Using MACE at the MACE-MPA-0 level, we obtain the substitution energy and distance to the site's neighbours for 8 arsenic-doped crystals. The table below summarizes them.

```
crystal      crystal structure                             defect  substitution energy (eV)  mean distance to neighbours (Å)
Bi3SbTe6                     –  As-doped, sheet, cell of 20 atoms                     1.020                           3.1288
Hf3Te2Se2S2                  –  As-doped, sheet, cell of 27 atoms                     0.966                           2.6097
Cd2TeSe                   P3m1         As-doped, cell of 36 atoms                     0.887                           2.6075
Hf3Se5S                      –  As-doped, sheet, cell of 36 atoms                     2.233                           2.6035
Ge7Sn                     P3m1         As-doped, cell of 32 atoms                     0.072                           2.5422
CdGeP2                   I-42d         As-doped, cell of 32 atoms                     0.753                           2.3933
LaFe4P12                  Im-3         As-doped, cell of 34 atoms                     0.588                           2.3627
AlN                   wurtzite         As-doped, cell of 36 atoms                     5.012                           2.2676
```

The substitution energy does not follow the distance to the site's neighbours in any evident way here. All defects here carry no charge. Their energies assume that atoms are exchanged with the pure elements.